For 14 crystals of two elements, the table gives the minimum optical phonon frequency and volume per atom as calculated with SevenNet-0 in SevenNet.

| crystal | structure | min. optical phonon at Γ (cm⁻¹) | volume per atom (Å³) |
|---|---|---|---|
| VPb3 | Pm-3n | -60.04 | 26.806 |
| BaO | P6_3/mmc | 82.94 | 25.448 |
| SnS2 | Fd-3m | 45.10 | 24.473 |
| AlSb | Pmmn | 15.78 | 23.776 |
| NaAu2 | cubic Laves | 42.88 | 20.995 |
| Li3P | P6/mmm | 93.53 | 20.586 |
| TaCd3 | Cu3Au type | 90.90 | 20.105 |
| Ta2W | Fmmm | 59.34 | 17.552 |
| NbW3 | P4/mmm | 68.17 | 16.581 |
| WAs2 | P6_222 | -138.26 | 16.046 |
| MgCu2 | cubic Laves | 88.13 | 14.442 |
| AlFe3 | Fm-3m | 146.88 | 11.832 |
| TiO2 | Pbca | 100.84 | 11.060 |
| TiO2 | rutile | -85.55 | 10.702 |

Between minimum optical phonon frequency and volume per atom, the values in the table reveal no clear connection. Negative entries in the table denote imaginary frequencies. Their presence shows that the structure is not stable in this form.